Below are r2SCAN results for 10 films with (100) faces. The calculations were run in the unnamed plane-wave code and give the density of states near the Fermi level and work function of each crystal.

```
crystal         crystal structure                   film  DOS within 0.2 eV of the Fermi level (states/eV per atom)  work function (eV)
Al4Cu3(100)                  C2/m                 13.0 Å                                                      0.324               4.381
NbSiAs(100)                P4/nmm                 10.4 Å                                                      0.372               4.475
AuSn2(100)                   Pbca                 10.4 Å                                                      0.435               4.371
Hf2TaSi2(100)              P4/mbm                 16.9 Å                                                      0.553               3.976
WMo(100)                     C2/m                 13.3 Å                                                      0.607               4.679
TaMoO4(100)                  Cmmm                  6.9 Å                                                      0.610               4.168
ThPd2Si2(100)              I4/mmm                 10.4 Å                                                      0.619               4.135
MnGa2Ni4W(100)                  –  8 Å, W at the surface                                                      0.784               4.777
Sr2AlO4(100)               I4/mmm                  9.4 Å                                                      0.909               5.014
YScPb(100)                 I4/mmm                  9.0 Å                                                      1.288               3.575
```

The density of states near the Fermi level of YScPb(100) is the highest in this set, at 1.288 states/eV per atom. At the other end, Al4Cu3(100) has a density of states near the Fermi level of 0.324 states/eV per atom. Density of states near the Fermi level and work function show no clear relation in this table.